## Calculated Fermi velocity, maximum atomic spin moment and density of states near the Fermi level of crystals of three elements

Calculated with LDA in GPAW, the Fermi velocity, maximum atomic spin moment and density of states near the Fermi level of 9 crystals of three elements are collected in the table below. Relaxation of the crystal structures had been done beforehand with PBEsol. The mean atomic mass is not a calculated result but follows from the formula.

| crystal | mean Fermi velocity (×10⁵ m/s) | mean atomic mass (u) | max. spin moment of an atom (μB) | DOS within 0.2 eV of the Fermi level (states/eV per atom) |
|---|---|---|---|---|
| CdFeO2 (P4/mmm) | 3.5 | 50.1 | 2.680 | 0.55 |
| Fe2PdPt (Pmmm) | 4.4 | 103.3 | 2.761 | 0.66 |
| Fe2SeO (R-3m) | 2.3 | 51.7 | 2.734 | 0.89 |
| AlFeRe2 (Pmmm) | 3.0 | 113.8 | 0.458 | 0.94 |
| Fe2NiPd (P3m1) | 2.8 | 69.2 | 2.603 | 1.03 |
| ScVZn2 (P4/mmm) | 1.9 | 56.7 | 0.835 | 1.07 |
| FeCoPt (I4mm) | 2.8 | 103.3 | 2.609 | 1.27 |
| NiMoSi (half-Heusler) | 2.0 | 60.9 | 0.708 | 1.37 |
| Co2CuRu (C2/m) | 2.1 | 70.6 | 0.701 | 1.54 |

In general, a higher density of states near the Fermi level goes with a smaller maximum atomic spin moment in this table. An exception is FeCoPt against AlFeRe2: FeCoPt has the higher density of states near the Fermi level of the two (1.27 states/eV per atom against 0.94 states/eV per atom), yet its maximum atomic spin moment of 2.609 μB is larger than that of AlFeRe2 (0.458 μB).